## Calculated values of shear modulus, Debye temperature, minimum optical phonon frequency and maximum zone-centre phonon frequency without LO shift across crystals that contain tungsten

The table below lists the shear modulus, Debye temperature, minimum optical phonon frequency and maximum zone-centre phonon frequency without LO shift of 10 crystals that contain tungsten, calculated with PET-OMAD-S in UPET.

```
crystal,structure,shear modulus (GPa),elastic Debye temperature (K),min. optical phonon at Γ (cm⁻¹),"max. phonon at Γ, no LO shift (cm⁻¹)"
WC,WC type,256.73,610.5,626.7,637.3
TaW3,P2/m,98.44,302.0,133.7,205.7
NbWSi4,Cmme,135.21,571.3,117.1,386.0
VWAsC,R3m,69.60,368.3,114.5,702.0
HfWO4,P2_1,106.36,469.7,108.4,741.0
W6Mo,C2/m,115.11,335.7,91.7,227.8
Ag2W3O9,P-3m1,94.93,475.4,64.6,863.9
Ti5Ru4W,P4/mmm,87.16,413.6,59.5,371.2
AgW2O6,Fm-3m,104.28,505.5,-36.2,963.8
Ta3WS8,Cmmm,37.73,288.8,-65.1,459.8
```

In terms of shear modulus, the extremes are WC (256.73 GPa) and Ta3WS8 (37.73 GPa). Crystals with a higher shear modulus generally have a higher Debye temperature as well, although the trend is not without exceptions. The tendency does not hold for W6Mo and Ag2W3O9. The shear modulus is 115.11 GPa for W6Mo and 94.93 GPa for Ag2W3O9, while the Debye temperature is 335.7 K and 475.4 K respectively, so the Debye temperature of W6Mo is lower. Phonon frequencies are tabulated with imaginary frequencies shown as negative values. A structure with at least one of these is not stable in this form.